The table below lists the Poisson's ratio, longitudinal speed of sound, Debye temperature and volume per atom of 14 crystals that contain niobium, calculated with r2SCAN in the unnamed code.

| crystal | structure | Poisson's ratio | longitudinal speed of sound (km/s) | elastic Debye temperature (K) | volume per atom (Å³) |
|---|---|---|---|---|---|
| NbPb2 | P6_222 | 0.274 | 3.641 | 236 | 23.152 |
| Ti2NbPt | Heusler | 0.339 | 5.176 | 339 | 15.873 |
| NbIr | P4/mmm | 0.323 | 5.311 | 361 | 15.848 |
| NbAl5Pt2 | I4/mmm | 0.291 | 5.370 | 390 | 15.306 |
| NbRuSi | half-Heusler | 0.369 | 6.106 | 363 | 16.997 |
| NbIrRu2 | P4/mmm | 0.278 | 6.118 | 461 | 14.606 |
| TaNbP2O10 | P4mm | 0.272 | 6.678 | 541 | 12.001 |
| TiNbAl2 | P4/mmm | 0.271 | 6.907 | 505 | 16.401 |
| Ta2NbC3 | I4/mmm | 0.209 | 7.283 | 650 | 11.160 |
| SrNbO3 | cubic perovskite | 0.296 | 7.334 | 556 | 13.167 |
| LuNbSiGeO8 | I-4m2 | 0.304 | 7.520 | 593 | 11.258 |
| TaNb2CN2 | P-6m2 | 0.238 | 7.587 | 659 | 11.036 |
| TaNbN2 | Imm2 | 0.201 | 7.703 | 700 | 10.826 |
| Ti3NbC4 | Pm-3m | 0.208 | 9.833 | 899 | 10.442 |

The volume per atom was largest for NbPb2 (23.152 Å³) and smallest for Ti3NbC4 (10.442 Å³). On the whole, the Debye temperature tended to be lower where the volume per atom was larger. Comparing NbRuSi with Ti2NbPt gave an exception. NbRuSi had a larger volume per atom, 16.997 Å³ against 15.873 Å³, and still a Debye temperature that was higher, 363 K against 339 K. The trend also failed for TiNbAl2 and NbIr. Although TiNbAl2 had a larger volume per atom than NbIr (16.401 Å³ vs. 15.848 Å³), the Debye temperature of TiNbAl2 (505 K) was higher than that of NbIr (361 K). We split the table into the 3 crystals that contain carbon and the rest. Their mean volumes per atom were 10.879 Å³ and 15.040 Å³.